Using LAMMPS with Stillinger-Weber, we computed the Poisson's ratio, elastic constant C33, Debye temperature and elastic constant C12 of 18 crystals that contain tellurium. The table gives the values.

<table>
<tr><th>crystal</th><th>Poisson's ratio</th><th>C33 (GPa)</th><th>elastic Debye temperature (K)</th><th>C12 (GPa)</th></tr>
<tr><td>Cd4TeS3 (P3m1)</td><td>0.26</td><td>108</td><td>277.90</td><td>35.2</td></tr>
<tr><td>Cd4HgTe3Se2 (R3m)</td><td>0.30</td><td>81</td><td>196.07</td><td>31.8</td></tr>
<tr><td>Zn2CdTe2Se (P3m1)</td><td>0.31</td><td>100</td><td>222.91</td><td>39.0</td></tr>
<tr><td>HgCdTe2 (P6_3mc)</td><td>0.32</td><td>70</td><td>161.45</td><td>32.0</td></tr>
<tr><td>Zn6Te5Se (P31m)</td><td>0.33</td><td>94</td><td>226.79</td><td>46.2</td></tr>
<tr><td>Zn6Te5S (P-4m2)</td><td>0.33</td><td>82</td><td>232.20</td><td>41.8</td></tr>
<tr><td>CdHg3TeS3 (P3m1)</td><td>0.33</td><td>98</td><td>195.08</td><td>43.2</td></tr>
<tr><td>CdHg2Te3 (P3m1)</td><td>0.33</td><td>68</td><td>153.16</td><td>31.7</td></tr>
<tr><td>CdHg2Te2S (P3m1)</td><td>0.33</td><td>78</td><td>170.58</td><td>37.3</td></tr>
<tr><td>Zn2HgTe3 (P6_3mc)</td><td>0.34</td><td>73</td><td>178.50</td><td>38.8</td></tr>
<tr><td>CdHg6Te4Se3 (R3m)</td><td>0.34</td><td>72</td><td>154.79</td><td>35.2</td></tr>
<tr><td>HgZnTe2 (R3m)</td><td>0.34</td><td>69</td><td>166.40</td><td>38.2</td></tr>
<tr><td>Hg2TeSe (P-4m2)</td><td>0.34</td><td>63</td><td>149.63</td><td>31.1</td></tr>
<tr><td>Hg4TeSe2S (P3m1)</td><td>0.35</td><td>82</td><td>159.28</td><td>40.0</td></tr>
<tr><td>Hg6TeSeS4 (P3m1)</td><td>0.35</td><td>94</td><td>176.83</td><td>47.4</td></tr>
<tr><td>Hg3TeSeS (P3m1)</td><td>0.35</td><td>82</td><td>157.05</td><td>40.0</td></tr>
<tr><td>Hg3TeS2 (P3m1)</td><td>0.36</td><td>90</td><td>164.72</td><td>43.3</td></tr>
<tr><td>CdTe (P6_422)</td><td>0.41</td><td>73</td><td>124.78</td><td>34.7</td></tr>
</table>

In most cases, the crystals with the higher elastic constant C12 also showed the higher elastic constant C33. An exception to this was found in Zn6Te5S compared with Cd4TeS3: 41.8 GPa against 35.2 GPa for the elastic constant C12, which is higher for Zn6Te5S, but 82 GPa against 108 GPa for the elastic constant C33, which is lower for Zn6Te5S.

The trend also failed for HgZnTe2 and Cd4HgTe3Se2. Although HgZnTe2 had a higher elastic constant C12 than Cd4HgTe3Se2 (38.2 GPa vs. 31.8 GPa), the elastic constant C33 of HgZnTe2 (69 GPa) was lower than that of Cd4HgTe3Se2 (81 GPa). At the top of the range for elastic constant C12 was Hg6TeSeS4 with 47.4 GPa. At the bottom was Hg2TeSe with 31.1 GPa. With almost equal elastic constants C12 (39.0 GPa and 38.8 GPa), Zn2CdTe2Se and Zn2HgTe3 still came out with clearly different elastic constants C33, 100 GPa and 73 GPa. The calculations did not establish that every crystal here can be made. Several are so far only on paper.